### Young's modulus, transverse speed of sound, Poisson's ratio and density of crystals that contain strontium

This exercise uses 7 crystals that contain strontium. Their Young's modulus, transverse speed of sound, Poisson's ratio and density come from calculations with r2SCAN+SOC in the unnamed code.

```
crystal	structure	Young's modulus (GPa)	transverse speed of sound (km/s)	Poisson's ratio	density (g/cm³)
SrTaNO2	C2/m	278	3.7	0.26	7.928
SrTaNO2	Pmc2_1	243	3.5	0.26	7.900
Sr3BiN	Pm-3m	93	2.6	0.17	5.665
SrBiIO2	Cmcm	57	1.9	0.27	6.483
SrBiBrO2	Cmcm	57	1.9	0.28	6.385
Sr3BiP	Pm-3m	56	2.3	0.21	4.366
Sr3BiAs	Pm-3m	51	2.1	0.22	4.512
```

There is a trend. A higher Young's modulus tends to go with a higher density. Not every pair follows the trend. Take Sr3BiN and SrBiIO2, with a Young's modulus of 93 GPa and 57 GPa. The density values are 5.665 g/cm³ and 6.483 g/cm³. So the density of Sr3BiN is lower, against the trend. SrBiBrO2 and Sr3BiP are almost alike in Young's modulus, with 57 GPa and 56 GPa. In density they are clearly apart, with 6.385 g/cm³ and 4.366 g/cm³. On average, the density is 7.174 g/cm³ for the crystals that contain oxygen, of which there are 4. It is 4.848 g/cm³ for the rest. These calculations do not show whether all of these crystals can be made. Some exist only on paper.